The table below lists the formation energy and density of 7 crystals of three elements, all calculated with PBE in VASP.

| crystal | formation energy (eV/atom) | density (g/cm³) |
|---|---|---|
| CsK3Cl4 (Pm-3m) | -1.9528 | 2.249 |
| AuB3P3 (Pm) | 0.1495 | 4.611 |
| MgZrN2 (R-3m) | -1.3895 | 5.141 |
| Ti8CN7 (Cmmm) | -1.6448 | 5.296 |
| SrHfO3 (cubic perovskite) | -3.3764 | 7.358 |
| SrHgN (P4_2/mmc) | -0.0642 | 7.416 |
| Al5Ga3Au4 (P-42m) | -0.3571 | 8.278 |

The formation energy spans from -3.3764 eV/atom for SrHfO3 up to 0.1495 eV/atom for AuB3P3. As far as this table shows, the density cannot be told from the formation energy.